# Table of gap between filled and empty levels and distance to the site's neighbours for point defects in crystals that contain rubidium

The table lists the gap between filled and empty levels and distance to the site's neighbours of 8 point defects in crystals that contain rubidium, calculated with PBE in VASP.

```
crystal   crystal structure                                                             defect  gap between filled and empty levels (eV)  mean distance to neighbours (Å)
RbZn4As3             P4/mmm                                         Ca-doped, cell of 32 atoms                                      0.00                             4.03
Rb2PtC2               P-3m1                                         Ga-doped, cell of 30 atoms                                      0.00                             1.83
RbCuTe               P4/nmm  Zn-doped, +1% biaxial strain in the (001) plane, cell of 24 atoms                                      0.00                             2.80
RbVCl3             P6_3/mmc                                                            5.56% S                                      0.20                             2.36
RbScCdN2              P-4m2                                          K-doped, cell of 30 atoms                                      0.38                             3.15
RbLaO2                 R-3m                                          N-doped, cell of 28 atoms                                      0.39                             2.59
Rb3AuO2                R-3c                                         Ag-doped, cell of 24 atoms                                      1.83                             2.04
RbLuSe2                R-3m                                          K-doped, cell of 28 atoms                                      2.04                             3.40
```

No clear connection between the distance to the site's neighbours and the gap between filled and empty levels appears in these data.